### Results for gallium vacancies: gap between filled and empty levels and maximum atomic spin moment

I ran r2SCAN calculations in VASP for 10 gallium vacancies, and the table gives their gap between filled and empty levels and maximum atomic spin moment. The crystal structures used here had been relaxed beforehand with PBEsol.

| crystal | crystal structure | defect | gap between filled and empty levels (eV) | max. spin moment of an atom (μB) |
|---|---|---|---|---|
| AlGaO3 | R3 | Ga vacancy (6-fold site), cell of 39 atoms | 0.000 | 0.282 |
| Ga2CuAgO4 | P-6m2 | Ga vacancy, cell of 31 atoms | 0.000 | 0.296 |
| Al2Ga3N5 | Cm | Ga vacancy (site 1 of 3), cell of 29 atoms | 0.683 | 0.489 |
| GaN | wurtzite | Ga vacancy, cell of 35 atoms | 0.265 | 0.519 |
| Sc2AlGaN4 | I-4 | Ga vacancy, cell of 31 atoms | 0.000 | 0.182 |
| AlGa3In4N8 | P-4 | Ga vacancy (site 2 of 2), cell of 31 atoms | 0.000 | 0.243 |
| AlGa2InO6 | Cm | Ga vacancy (site 2 of 2), cell of 29 atoms | 0.035 | 0.623 |
| AlGa4Sb5 | R3m | Ga vacancy (site 3 of 4), cell of 29 atoms | 0.000 | 0.120 |
| GaAlN2 | Cm | Ga vacancy (site 1 of 3), cell of 23 atoms | 0.119 | 0.549 |
| GaInN2 | R3m | Ga vacancy, cell of 27 atoms | 0.394 | 0.493 |

The gap between filled and empty levels and the maximum atomic spin moment tend to move together in this set: crystals with a larger gap between filled and empty levels usually have a larger maximum atomic spin moment. Against this trend, the Ga vacancy in Al2Ga3N5 has a maximum atomic spin moment of 0.489 μB, which is smaller than the 0.623 μB of the Ga vacancy in AlGa2InO6, although its gap between filled and empty levels of 0.683 eV is larger than the 0.035 eV of the Ga vacancy in AlGa2InO6.